**Mean nearest-neighbour distance, density and density of states near the Fermi level, computed for crystals of space group P3m1 that contain nickel**

Calculations with PBE in CP2K gave the mean nearest-neighbour distance, density and density of states near the Fermi level of 9 crystals of space group P3m1 that contain nickel shown in the table. Mean atomic masses are obtained from the formulas and are independent of the calculations.

| crystal | mean nearest-neighbour distance (Å) | density (g/cm³) | mean atomic mass (u) | DOS within 0.2 eV of the Fermi level (states/eV per atom) |
|---|---|---|---|---|
| Al3NiCu | 2.45 | 4.7 | 40.6 | 0.20 |
| CoNiRuSi6 | 2.34 | 5.2 | 43.0 | 0.37 |
| Al2Ni2Cu | 2.40 | 5.8 | 47.0 | 0.57 |
| Al2GaNi2 | 2.44 | 5.7 | 48.2 | 0.28 |
| Al3NiRh | 2.49 | 5.4 | 48.5 | 0.41 |
| NiCuRu2 | 2.56 | 10.4 | 81.1 | 1.12 |
| Ni2Pd2Te2SeS | 2.59 | 7.7 | 87.1 | 0.63 |
| NiRhRu2 | 2.59 | 11.3 | 90.9 | 1.26 |
| NiIrRu2 | 2.60 | 14.0 | 113.3 | 1.05 |

A higher mean atomic mass mostly goes with a larger mean nearest-neighbour distance. Al2Ni2Cu and Al3NiCu do not follow this tendency. The mean atomic mass of Al2Ni2Cu is higher (47.0 u vs. 40.6 u), yet its mean nearest-neighbour distance is smaller than that of Al3NiCu (2.40 Å vs. 2.45 Å). Mean nearest-neighbour distance: maximum 2.60 Å for NiIrRu2, minimum 2.34 Å for CoNiRuSi6.